# Computed lattice parameter b, lattice parameter c and volume per atom of crystals of space group P-1 that contain tungsten

The table lists 11 crystals of space group P-1 that contain tungsten with their lattice parameter b, lattice parameter c and volume per atom. All values were calculated with PBE in VASP.

| crystal | b (Å) | c (Å) | volume per atom (Å³) |
|---|---|---|---|
| Na2CuW2O8 | 5.6237 | 6.27 | 12.782 |
| CuWS4 | 5.9346 | 7.39 | 19.436 |
| Li8WSnO8 | 5.7087 | 6.69 | 11.053 |
| TiW2MoSi8 | 6.4558 | 6.47 | 13.767 |
| CuWO4 | 4.9398 | 6.06 | 11.870 |
| Li2NiW2O8 | 5.6332 | 5.88 | 10.595 |
| Li2CuW2O8 | 5.4752 | 5.97 | 11.258 |
| Nb2RuWO8 | 5.0186 | 5.04 | 10.549 |
| NbAl9W2 | 5.4233 | 7.27 | 15.465 |
| CuWSe4 | 6.2240 | 7.79 | 22.309 |
| MgWH2O5 | 5.9031 | 7.02 | 12.373 |

At the top of the range lies CuWSe4, with a lattice parameter c of 7.79 Å. At the bottom lies Nb2RuWO8, with 5.04 Å. Crystals with a larger volume per atom tend to have a larger lattice parameter c as well. The rule is not strict. Compare Na2CuW2O8 and Li8WSnO8. The volume per atom of Na2CuW2O8 is larger, at 12.782 Å³ against 11.053 Å³. Yet its lattice parameter c is smaller: 6.27 Å against 6.69 Å. Of the crystals listed, 7 contain oxygen. Their mean lattice parameter c is 6.13 Å. The mean for the remainder is 7.23 Å.